Here we have 8 films with (010) faces, and for each one the density of states near the Fermi level and work function were calculated with PBE+D3(BJ), using CP2K.

\begin{tabular}{lrrrr}
\hline
crystal & crystal structure & film & DOS within 0.2 eV of the Fermi level (states/eV per atom) & work function (eV) \\
\hline
Ba6SiGe3Pb2(010) & – & 8 Å, Pb at the surface & 0.9 & 3.03 \\
Ba2SiGe(010) & – & 8 Å, Si at the surface & 0.9 & 3.05 \\
Ba6SiGe3Sb2(010) & – & 8 Å, Sb at the surface & 0.8 & 3.15 \\
Ba6SiGe3As2(010) & – & 8 Å, As at the surface & 0.8 & 3.13 \\
CuSn4(010) & Ccce & 6.0 Å & 0.6 & 3.86 \\
Te(010) & Pm-3m & 11.4 Å & 0.4 & 3.76 \\
Al3Ag(010) & C2/m & 4.4 Å & 0.3 & 4.34 \\
SiGeC(010) & Imm2 & 6.8 Å & 0.2 & 4.81 \\
\hline
\end{tabular}

On the whole, the larger the work function, the lower the density of states near the Fermi level, as a rule rather than without fail. Compare CuSn4(010) with Te(010). The work function is larger for CuSn4(010) (3.86 eV against 3.76 eV), but the density of states near the Fermi level of CuSn4(010) is higher (0.6 states/eV per atom against 0.4 states/eV per atom). Averaged over the 4 crystals that contain barium, the work function is 3.09 eV. For the remaining ones it is 4.19 eV. Of all the crystals here, the work function is largest for SiGeC(010) (4.81 eV) and smallest for Ba6SiGe3Pb2(010) (3.03 eV).